**Calculated distance to the site's neighbours, maximum gap near the Fermi level and change in volume per atom of point defects in crystals that contain oxygen**

Listed below are the distance to the site's neighbours, maximum gap near the Fermi level and change in volume per atom of 9 point defects in crystals that contain oxygen, as calculated using PBEsol and the VASP code.

| crystal | crystal structure | defect | mean distance to neighbours (Å) | max. gap near the Fermi level (eV) | change in volume (%) |
|---|---|---|---|---|---|
| ZrSn3O8 | Immm | Si-doped, cell of 24 atoms | 1.8675 | 1.69 | -4.6 |
| SiO2 | P3_121 | B-doped, cell of 27 atoms | 1.4651 | 5.49 | -3.7 |
| MgZnSnO4 | Imma | Ge-doped, cell of 28 atoms | 1.8016 | 1.06 | -2.6 |
| BiFeO3 | R3c | Sn-doped, cell of 30 atoms | 2.1422 | 0.30 | -0.8 |
| ZrHfTi2O8 | Imm2 | Pd-doped, cell of 36 atoms | 2.0072 | 0.86 | 0.2 |
| AlGaO3 | R32 | F-doped, cell of 40 atoms | 2.0920 | 3.56 | 2.2 |
| ScGaO3 | R3c | 25% Sn | 2.2137 | 2.39 | 2.3 |
| HfO2 | P2_1/c | 12.5% Y | 2.2565 | 4.12 | 2.7 |
| SnSiO4 | P2_1 | 6.25% F | 1.9154 | 2.30 | 3.5 |

Among the crystals considered, B-doped SiO2 has the largest maximum gap near the Fermi level (5.49 eV) and Sn-doped BiFeO3 the smallest (0.30 eV). No clear relation between the change in volume per atom and the maximum gap near the Fermi level is apparent in these data.